Calculated with PBEsol in Quantum ESPRESSO: change in volume per atom and distance to the site's neighbours of 8 point defects in crystals that contain tin.

```json
[
  {"crystal": "SnSe", "crystal structure": "rock salt", "defect": "Cd-doped, cell of 32 atoms", "change in volume (%)": -0.8, "mean distance to neighbours (Å)": 2.89},
  {"crystal": "CuAuSn2", "crystal structure": "P3m1", "defect": "5.56% Pb", "change in volume (%)": 0.3, "mean distance to neighbours (Å)": 2.84},
  {"crystal": "Si4SnC5", "crystal structure": "Cm", "defect": "B-doped, cell of 30 atoms", "change in volume (%)": 1.0, "mean distance to neighbours (Å)": 1.92},
  {"crystal": "CuAu2Sn3", "crystal structure": "P6_3/mcm", "defect": "16.7% Ag", "change in volume (%)": 1.1, "mean distance to neighbours (Å)": 2.78},
  {"crystal": "Ba2TiSnO6", "crystal structure": "Fm-3m", "defect": "Sc-doped, cell of 40 atoms", "change in volume (%)": 1.8, "mean distance to neighbours (Å)": 2.07},
  {"crystal": "Sn3Te2Se", "crystal structure": "P-3m1", "defect": "Br-doped, cell of 24 atoms", "change in volume (%)": 1.9, "mean distance to neighbours (Å)": 3.12},
  {"crystal": "Si7Sn", "crystal structure": "R3m", "defect": "14.3% Al", "change in volume (%)": 2.8, "mean distance to neighbours (Å)": 2.51},
  {"crystal": "BaSn2", "crystal structure": "P-3m1", "defect": "25% Cs", "change in volume (%)": 3.4, "mean distance to neighbours (Å)": 3.55}
]
```

No clear link between distance to the site's neighbours and change in volume per atom appears here. The distance to the site's neighbours ranges from 1.92 Å for B-doped Si4SnC5 to 3.55 Å for BaSn2 with 25% Cs.